The minimum optical phonon frequency and effective hole mass of 7 crystals of two elements are listed below. They were computed with the unnamed code, using PBEsol.

| crystal | structure | min. optical phonon at Γ (cm⁻¹) | hole mass (mₑ) |
|---|---|---|---|
| ZnSe | R3m | 36.6 | 0.26 |
| Nb2O5 | Pmmn | 37.4 | 2.15 |
| Si7Ge | Pmm2 | 102.9 | 0.21 |
| SiS2 | C222_1 | −45.9 | 1.90 |
| CaF2 | fluorite | 249.0 | 1.99 |
| SiS2 | I-42d | 114.5 | 1.03 |
| Al2S3 | Cc | 71.4 | 1.40 |

Of all crystals in the table, CaF2 has the highest minimum optical phonon frequency, at 249.0 cm⁻¹. The lowest minimum optical phonon frequency belongs to SiS2 (C222_1), at −45.9 cm⁻¹. The effective hole mass does not follow the minimum optical phonon frequency in any clear way in this table. A negative entry in the table marks an imaginary phonon frequency. It indicates that the structure is unstable in this form.